The following table summarises formation energy and volume per atom for 9 crystals of two elements. The values were computed in UPET 0.3.1 at the PET-OMat-S level. The mean atomic mass is not a result of the calculations but follows from the formula.

<table>
<tr><th>crystal</th><th>formation energy (eV/atom)</th><th>mean atomic mass (u)</th><th>volume per atom (Å³)</th></tr>
<tr><td>PbSb (P4/mmm)</td><td>0.116</td><td>164.5</td><td>32.11</td></tr>
<tr><td>AlSn3 (P-6m2)</td><td>0.140</td><td>95.8</td><td>25.67</td></tr>
<tr><td>Si5Ge11 (P3m1)</td><td>0.026</td><td>58.7</td><td>22.63</td></tr>
<tr><td>AgW (CsCl type)</td><td>1.178</td><td>145.9</td><td>16.60</td></tr>
<tr><td>AgPt (WC type)</td><td>−0.047</td><td>151.5</td><td>16.43</td></tr>
<tr><td>Cu3Pt7 (C2)</td><td>−0.072</td><td>155.6</td><td>14.67</td></tr>
<tr><td>CrAl2 (P6/mmm)</td><td>0.036</td><td>35.3</td><td>13.82</td></tr>
<tr><td>Cu3Pd2 (R-3m)</td><td>−0.032</td><td>80.7</td><td>13.39</td></tr>
<tr><td>CoSi2 (P4/mmm)</td><td>−0.343</td><td>38.4</td><td>12.70</td></tr>
</table>

At the ends of the range of the volume per atom stand PbSb (32.11 Å³) and CoSi2 (12.70 Å³). Crystals with a larger volume per atom tend to have a higher formation energy as well, though not without exceptions. One departure from this is found for PbSb compared with AgW. The volume per atom is larger for PbSb (32.11 Å³ against 16.60 Å³), but the formation energy is lower (0.116 eV/atom against 1.178 eV/atom). Likewise, the tendency is not followed by AgPt and CrAl2. A larger volume per atom is found for AgPt than for CrAl2 (16.43 Å³ and 13.82 Å³, respectively), while the formation energy of AgPt, at −0.047 eV/atom, is lower than that of CrAl2, at 0.036 eV/atom. Nearly equal values of the volume per atom are found for AgW and AgPt (16.60 Å³, 16.43 Å³), but the formation energy is clearly different (1.178 eV/atom against −0.047 eV/atom).